This entry gives the calculated minimum direct gaps for 14 crystals that contain tantalum, obtained with PBE0@PBE in GPAW. The calculations use crystal structures relaxed beforehand with another method, PBEsol. The formula gives the mean atomic mass directly. It is not an outcome of the calculations.

```
crystal    structure  mean atomic mass (u)  minimum direct gap (eV)
Na2TaNbO6         R3                  41.6                     7.05
Sr2YTaF12       C222                  42.1                     7.94
TaBO4       I4_1/amd                  42.6                     6.38
Rb3TaO8        I-42m                  47.1                     6.54
LiTaO3        P6_322                  47.2                     5.95
KLiTa2O6          R3                  50.4                     5.35
TaNbO5          P2/m                  50.6                     5.26
TaAsO4        Pmn2_1                  53.3                     4.19
Rb2TaNbO6         Pm                  54.1                     5.00
TaNbS5          Pmm2                  62.0                     2.60
Ta2O5           Pmm2                  63.1                     5.10
TaNO          P2_1/c                  70.3                     4.18
TaNO            C2/m                  70.3                     4.38
TaBiO4          C2/c                  75.7                     5.19
```

At 7.94 eV, the minimum direct gap of Sr2YTaF12 is the largest in the table. The smallest minimum direct gap belongs to TaNbS5, with 2.60 eV. The mean atomic mass and the minimum direct gap mostly run in opposite directions: a higher mean atomic mass usually comes with a smaller minimum direct gap. Against the trend, the minimum direct gap of TaBiO4 is larger than that of TaAsO4, 5.19 eV against 4.19 eV, although its mean atomic mass is higher, 75.7 u against 53.3 u.